The table below lists the minimum direct gaps of 16 crystals that contain germanium, calculated with PBEsol in SIESTA. The crystal structures were relaxed with PBE before these calculations. The mean atomic mass in the table is not a calculated result. It follows directly from the formula.

| crystal | structure | minimum direct gap (eV) | mean atomic mass (u) |
|---|---|---|---|
| GeSn3O8 | C2/m | 0.282 | 46 |
| GeSn2N4 | Pm | 0.294 | 52 |
| GeSn2Te2Se | P3m1 | 0.405 | 107 |
| Si5Ge | Amm2 | 0.504 | 36 |
| Ge2SnTe2Se | P3m1 | 0.559 | 100 |
| Ge2TeS | Cm | 0.691 | 76 |
| Zr3GeO8 | P-4m2 | 0.881 | 40 |
| SiGe | Imm2 | 1.140 | 50 |
| Si13Ge | R3m | 1.273 | 31 |
| Ge3N4 | Fd-3m | 1.823 | 39 |
| Ge4Se5S3 | C2 | 1.881 | 65 |
| Si3Ge3N8 | C2 | 2.805 | 30 |
| Si5GeC6 | P3m1 | 3.011 | 24 |
| Zr6TiGeO16 | C2 | 3.538 | 38 |
| Y2SiGeO7 | Cm | 4.271 | 36 |
| Si2GeO6 | C222 | 4.403 | 25 |

In general, where the mean atomic mass is higher, the minimum direct gap is smaller, with some exceptions. Ge4Se5S3 and Si5Ge go against this: Ge4Se5S3 has a mean atomic mass of 65 u and Si5Ge one of 36 u, but the minimum direct gap is 1.881 eV for Ge4Se5S3 and 0.504 eV for Si5Ge, so that of Ge4Se5S3 is larger. Likewise, Ge2SnTe2Se does not follow the pattern relative to GeSn3O8. Its mean atomic mass is higher (100 u, compared with 46 u for GeSn3O8), and yet its minimum direct gap of 0.559 eV is larger than the value of 0.282 eV for GeSn3O8. For the 4 crystals that contain tin, the mean minimum direct gap is 0.385 eV, while the other crystals average 2.185 eV. Looking at the minimum direct gap, GeSn3O8 is at the low end of the table with 0.282 eV and Si2GeO6 at the high end with 4.403 eV.